## Table of electron affinity, band gap and ionisation energy for films with (010) faces

Here we collect 6 films with (010) faces and list their electron affinity, band gap and ionisation energy. All values were calculated with HLE16, using VASP. Keep in mind that the structures were not relaxed with the same method: the relaxation was done with HSE06.

```
crystal,crystal structure,film,electron affinity (eV),band gap (eV),ionisation energy (eV)
SrCa4O5(010),C2/m,6.8 Å,1.342,3.044,4.39
SrZnO2(010),Pnma,5.0 Å,2.672,2.358,5.03
Al3Ga3Sb2As3P(010),Cm,12.3 Å,4.577,1.592,6.17
AlGa2As2P(010),Imm2,5.9 Å,5.335,1.365,6.70
HfO2(010),Pnma,9.9 Å,5.154,3.953,9.11
NiWO4(010),P2/c,16.9 Å,9.119,0.520,9.64
```

As a rule, the crystals with a larger electron affinity have a smaller band gap, though the rule is not strict. A counterexample is HfO2(010), which has a larger electron affinity than SrZnO2(010) (5.154 eV against 2.672 eV) and still a band gap that is larger (3.953 eV against 2.358 eV). If we sort the table by band gap, HfO2(010) comes out on top with 3.953 eV and NiWO4(010) at the bottom with 0.520 eV.